The table lists the lattice parameter b, transverse speed of sound, volume per atom and lattice parameter c of 8 crystals of space group Pm that contain nitrogen, calculated with PET-MAD-S 1.6+D3(BJ) in UPET.

```
crystal,b (Å),transverse speed of sound (km/s),volume per atom (Å³),c (Å)
Hf3SiGe2N8,3.218,2.188,13.9,8.20
Y4AlGa3N8,3.468,2.581,14.7,10.51
Y3AlGa3InN8,3.448,2.938,14.1,10.99
Y2AlGa3In2N8,3.399,3.107,13.8,11.01
YAlGa3In3N8,3.365,3.291,13.4,10.91
Si4GeSnN8,3.005,4.606,11.5,7.90
YScAl4N6,3.020,5.278,10.0,7.44
YSc4AlN6,3.155,5.527,11.3,7.77
```

The transverse speed of sound is highest for YSc4AlN6, at 5.527 km/s, and lowest for Hf3SiGe2N8, at 2.188 km/s. Where the transverse speed of sound is higher, the volume per atom tends to be smaller. The trend fails for Y4AlGa3N8 against Hf3SiGe2N8. With the higher transverse speed of sound (2.581 km/s against 2.188 km/s), Y4AlGa3N8 has the larger volume per atom (14.7 Å³ against 13.9 Å³). For the 4 crystals that contain gallium, the transverse speed of sound averages 2.979 km/s. For the others it averages 4.400 km/s.